The table below lists change in volume per atom and distance to the site's neighbours for 20 point defects in crystals that contain antimony, calculated with PBEsol in VASP 6.6.1.

| crystal | crystal structure | defect | change in volume (%) | mean distance to neighbours (Å) |
|---|---|---|---|---|
| Ag3Sb | Pmm2 | 8.33% Zn, −0.5% biaxial strain in the (001) plane | 0.3 | 2.99 |
| AlSb | zinc blende | 25% Pb | 8.3 | 2.94 |
| RuSb2 | Pnnm | Pb-doped, cell of 24 atoms | 0.8 | 2.92 |
| Al4InSb5 | R3m | Ti-doped, cell of 30 atoms | 0.4 | 2.70 |
| ZrCoSb | half-Heusler | Sn-doped, cell of 24 atoms | 0.3 | 2.64 |
| In4SbAs3 | P-43m | 12.5% Cd | -0.6 | 2.66 |
| AlGaIn2Sb4 | P-4m2 | Mg-doped, cell of 32 atoms | 0.8 | 2.77 |
| TiSb2 | I4/mcm | Cd-doped, cell of 24 atoms | 0.0 | 2.97 |
| MnNi2Sb | Heusler | Al-doped, cell of 32 atoms | 1.8 | 2.70 |
| Li6BiSb | R-3m | Mg-doped, −0.5% biaxial strain in the (0001) plane, cell of 32 atoms | 1.0 | 3.07 |
| In3Bi2Sb | P3m1 | 16.7% Ge | -1.7 | 2.78 |
| SrHfSb2 | R-3m | Se-doped, cell of 28 atoms | -1.3 | 3.02 |
| Ga5Sb3As2 | R3m | 6.67% Ge | 1.0 | 2.61 |
| Ga4Sb3As | I-42m | Se-doped, cell of 32 atoms | 1.2 | 2.58 |
| InSb | zinc blende | 12.5% Hg | -0.9 | 2.77 |
| GaSb | Cmc2_1 | 6.25% Sn, −1% biaxial strain in the (10-10) plane | -0.2 | 2.59 |
| In6SbAs5 | P3m1 | 16.7% Cd | -0.7 | 2.64 |
| Sb | R-3m | 6.25% Pb, −1% biaxial strain in the (0001) plane | 0.5 | 3.13 |
| AlBSbN | R3m | 25% Zn | 0.6 | 2.14 |
| Bi3Sb | R3m | 25% Ge, +1.5% biaxial strain in the (0001) plane | -1.1 | 3.11 |

In this table the distance to the site's neighbours and the change in volume per atom show no clear relation.